For 11 point defects in crystals that contain vanadium, we calculated the gap between filled and empty levels, change in volume per atom and distance to the site's neighbours with HSE06, using the unnamed code. The results are collected in the following table.

```
crystal  crystal structure                      defect  gap between filled and empty levels (eV)  change in volume (%)  mean distance to neighbours (Å)
LuVO4               I4_1/a                    6.25% Se                                      2.28                 6.863                            2.251
BiVO4             I4_1/amd   S-doped, cell of 36 atoms                                      3.59                 6.809                            2.129
CaV2O5                Pmmn   S-doped, cell of 32 atoms                                      2.68                 3.107                            2.065
Sr3V2O8               R-3m   S-doped, cell of 52 atoms                                      4.49                 2.981                            2.149
YVO4                I4_1/a  Ta-doped, cell of 24 atoms                                      4.59                 1.697                            1.858
V2O5                  C2/c                     3.33% N                                      2.03                 0.984                            1.854
LaVO4             I4_1/amd  Ti-doped, cell of 36 atoms                                      0.00                 0.824                            1.803
Mg2V2O7               C2/m   F-doped, cell of 33 atoms                                      2.56                 0.544                            1.954
CaVO2                 C2/m  Ti-doped, cell of 32 atoms                                      1.85                 0.411                            2.213
Ca2VO3                C2/m  Ti-doped, cell of 48 atoms                                      1.87                 0.232                            2.228
CaV2O6                C2/m   S-doped, cell of 54 atoms                                      3.37                 0.059                            2.044
```

There is no clear connection between the distance to the site's neighbours and the change in volume per atom of these crystals. Of all crystals here, Ti-doped LaVO4 comes out with the smallest distance to the site's neighbours, 1.803 Å. At the other end is LuVO4 with 6.25% Se, with 2.251 Å.